**Calculated ionisation energy, mean nearest-neighbour distance, minimum direct gap and electron affinity across films with (110) faces that contain oxygen**

For 7 films with (110) faces that contain oxygen, the table gives the ionisation energy, mean nearest-neighbour distance, minimum direct gap and electron affinity that the unnamed code yields at the PBEsol level.

| crystal | crystal structure | film | ionisation energy (eV) | mean nearest-neighbour distance (Å) | minimum direct gap (eV) | electron affinity (eV) |
|---|---|---|---|---|---|---|
| Mg2V2O7(110) | C2/m | 5.0 Å | 7.47 | 1.762 | 2.8 | 4.7 |
| TiO2(110) | – | 12 Å, O at the surface | 6.80 | 1.864 | 2.3 | 4.5 |
| ZnO(110) | P4_2/mnm | 5.9 Å | 6.43 | 1.870 | 1.6 | 4.9 |
| SnO2(110) | Pbcn | 7.3 Å | 7.34 | 2.005 | 1.5 | 5.9 |
| Mg3ZnO4(110) | – | 12 Å, Zn at the surface | 5.77 | 2.061 | 1.4 | 4.5 |
| PaYO4(110) | I4_1/amd | 5.7 Å | 4.64 | 2.164 | 2.9 | 1.7 |
| K2O(110) | antifluorite | 11.2 Å | 2.52 | 2.667 | 1.3 | 1.3 |

The electron affinity reaches its maximum for SnO2(110) (5.9 eV) and its minimum for K2O(110) (1.3 eV). A larger electron affinity tends to go with a higher ionisation energy in this set. One exception involves ZnO(110) and Mg2V2O7(110). The electron affinity of ZnO(110) is larger (4.9 eV against 4.7 eV), but its ionisation energy is lower (6.43 eV against 7.47 eV).